### Crystals that contain lead: band gap and effective hole mass

Given below are band gap and effective hole mass of 6 crystals that contain lead, as calculated with r2SCAN+rVV10 using VASP. Structures were relaxed beforehand with r2SCAN, not with the method used here. The mean atomic mass column is fixed by composition and is not a result of the calculations.

\begin{tabular}{lrrr}
\hline
crystal & band gap (eV) & hole mass (mₑ) & mean atomic mass (u) \\
\hline
Ti3SnPb2O9 (P4/mmm) & 1.59 & 0.468 & 54.71 \\
HfTiPb2O6 (P4/mmm) & 2.02 & 0.462 & 73.68 \\
Pb4TeSO10 (Cm) & 2.08 & 1.719 & 71.78 \\
Ti2SnPb3O9 (Cm) & 2.70 & 0.658 & 65.34 \\
ZrSiPb2O6 (Amm2) & 2.72 & 0.495 & 62.97 \\
WPbO4 (P2\_13) & 4.82 & 4.215 & 75.84 \\
\hline
\end{tabular}

A larger band gap mostly goes with a larger effective hole mass here. Compare ZrSiPb2O6 (band gap 2.72 eV, effective hole mass 0.495 mₑ) with Pb4TeSO10 (band gap 2.08 eV, effective hole mass 1.719 mₑ). ZrSiPb2O6 has the larger band gap, yet the smaller effective hole mass.